**Films that contain hydrogen compared by electron affinity, band gap and ionisation energy**

Below are the electron affinity, band gap and ionisation energy of 8 films that contain hydrogen. They come from PBEsol calculations in VASP 6.6.1. Before these calculations, all structures had been relaxed with PBE.

| crystal | crystal structure | film | electron affinity (eV) | band gap (eV) | ionisation energy (eV) |
|---|---|---|---|---|---|
| CaHF(110) | half-Heusler | 7.7 Å | 0.922 | 4.0 | 4.94 |
| Na3HF2(100) | C2/m | 15.1 Å | 0.863 | 3.6 | 4.46 |
| AlHO2(110) | Pnma | 6.9 Å | 2.868 | 3.1 | 5.97 |
| SrCaH4(100) | Pmn2_1 | 9.3 Å | 1.276 | 3.0 | 4.33 |
| Li5H2I3(110) | – | 11 Å, H at the surface | 1.343 | 2.8 | 4.13 |
| Rb2KScH6(110) | Fm-3m | 13.0 Å | 2.049 | 2.6 | 4.62 |
| CsH(110) | CsCl type | 5.4 Å | 0.674 | 2.2 | 2.86 |
| SrH2(111) | fluorite | 6.8 Å | 2.354 | 1.9 | 4.30 |

CaHF(110) has the largest band gap, 4.0 eV. SrH2(111) has the smallest band gap, 1.9 eV. Band gap and ionisation energy mostly rise together. A larger band gap usually comes with a higher ionisation energy. An exception is SrCaH4(100). Its band gap of 3.0 eV is larger than the 2.6 eV of Rb2KScH6(110). Its ionisation energy of 4.33 eV is lower than the 4.62 eV of Rb2KScH6(110).